The table lists the minimum optical phonon frequency, mean nearest-neighbour distance and density of 17 crystals that contain titanium, all calculated with PBEsol in the unnamed code.

\begin{tabular}{lrrrr}
\hline
crystal & structure & min. optical phonon at Γ (cm⁻¹) & mean nearest-neighbour distance (Å) & density (g/cm³) \\
\hline
Ti4GeSn2C & Pm & 66 & 2.4021 & 5.84 \\
Ti2RuMoN2 & Imm2 & 174 & 2.0614 & 7.80 \\
Ti3Pd2 & I4/mmm & 118 & 2.6425 & 7.59 \\
Zr2TiPdSi4 & Pm & 82 & 2.5248 & 5.89 \\
TiMo3N4 & Pm-3m & -326 & 2.1353 & 8.35 \\
ZrTiW2N4 & I-4m2 & -194 & 2.1395 & 11.42 \\
TiTaC2 & P4/mmm & 241 & 2.1845 & 10.03 \\
MgTi6AlC2 & P4/mmm & 166 & 2.2524 & 4.13 \\
Mg2TiO4 & P-3m1 & 90 & 1.8855 & 3.36 \\
Ti7TaC4 & R3m & 161 & 2.0885 & 5.96 \\
Ti4V2CN & P-3m1 & -27 & 2.2509 & 5.23 \\
Zr2TiPtSi4 & Pm & 79 & 2.5316 & 7.05 \\
TiMoN2 & P-3m1 & 234 & 2.1267 & 7.43 \\
Ti2SnC & P6\_3/mmc & 71 & 2.3248 & 6.46 \\
ZrTiC2 & P-3m1 & 112 & 2.2384 & 5.98 \\
ZrTiMoC & P6\_3mc & -64 & 2.3239 & 6.89 \\
Zr2HfTiO8 & Cmm2 & 79 & 2.0171 & 6.17 \\
\hline
\end{tabular}

The calculated minimum optical phonon frequency was highest for TiTaC2 (241 cm⁻¹) and lowest for TiMo3N4 (−326 cm⁻¹). Sorting the crystals by minimum optical phonon frequency did not bring the mean nearest-neighbour distances into any clear order. The 5 crystals that contain nitrogen had a mean minimum optical phonon frequency of −28 cm⁻¹, the others one of 100 cm⁻¹.

In the table of phonon frequencies, a negative value was used to record an imaginary frequency, which showed that the structure in this form was not stable.